### Summary of effective electron mass and minimum direct gap for crystals of two elements

The following table summarises effective electron mass and minimum direct gap for 10 crystals of two elements. The values were computed in SIESTA at the LDA level. Structures relaxed previously with PBEsol were used for these calculations. Mean atomic masses are given for reference and were obtained from the formulae, not from the calculations.

\begin{tabular}{lrrrr}
\hline
crystal & structure & electron mass (mₑ) & mean atomic mass (u) & minimum direct gap (eV) \\
\hline
PbF2 & Pnma & 0.88 & 81.73 & 4.4 \\
AlSb & wurtzite & 0.15 & 74.37 & 1.0 \\
Sn3N4 & P31c & 0.11 & 58.88 & 0.4 \\
SnO2 & P6\_222 & 0.38 & 50.24 & 1.8 \\
Si3Ge2 & R3m & 0.29 & 45.90 & 0.8 \\
Si7Ge3 & R3m & 0.29 & 41.45 & 0.9 \\
Nb2O5 & Pmm2 & 0.54 & 37.97 & 2.0 \\
AlP & wurtzite & 0.32 & 28.98 & 2.3 \\
Si3N4 & P6\_3/m & 0.49 & 20.04 & 4.2 \\
SiO2 & P4\_32\_12 & 0.62 & 20.03 & 5.5 \\
\hline
\end{tabular}

Of the crystals listed, PbF2 has the largest effective electron mass, at 0.88 mₑ, and Sn3N4 the smallest, at 0.11 mₑ. A larger minimum direct gap mostly goes with a larger effective electron mass. One departure from this is found for AlSb compared with Si3Ge2. The minimum direct gap is larger for AlSb (1.0 eV against 0.8 eV), but the effective electron mass is smaller (0.15 mₑ against 0.29 mₑ).